The table lists the volume per atom and density of 8 crystals of space group Pmma, calculated with PBE in VASP 6.6.1. We obtain the mean atomic mass from the formula, not from the calculations.

```
crystal  volume per atom (Å³)  mean atomic mass (u)  density (g/cm³)
AuIr                     16.4                194.59            19.69
SnPbO2                   20.8                 89.48             7.13
SnO                      18.3                 67.35             6.11
Zn3SnO                   18.4                 66.17             5.99
KZr                      39.2                 65.16             2.76
BAs                      30.8                 42.87             2.31
Al3RuN                   12.2                 39.20             5.36
B                         8.7                 10.81             2.06
```

The table shows a tendency for the mean atomic mass to increase with the density. Al3RuN and KZr go against this tendency: Al3RuN has the higher density (5.36 g/cm³ against 2.76 g/cm³), yet its mean atomic mass is lower (39.20 u against 65.16 u).

We compare the two factors of the density. The mean atomic mass of KZr is higher, which raises its density, but its volume per atom of 39.2 Å³ exceeds the 12.2 Å³ of Al3RuN by enough that KZr is still the less dense crystal. The density ranges from 2.06 g/cm³ for B to 19.69 g/cm³ for AuIr.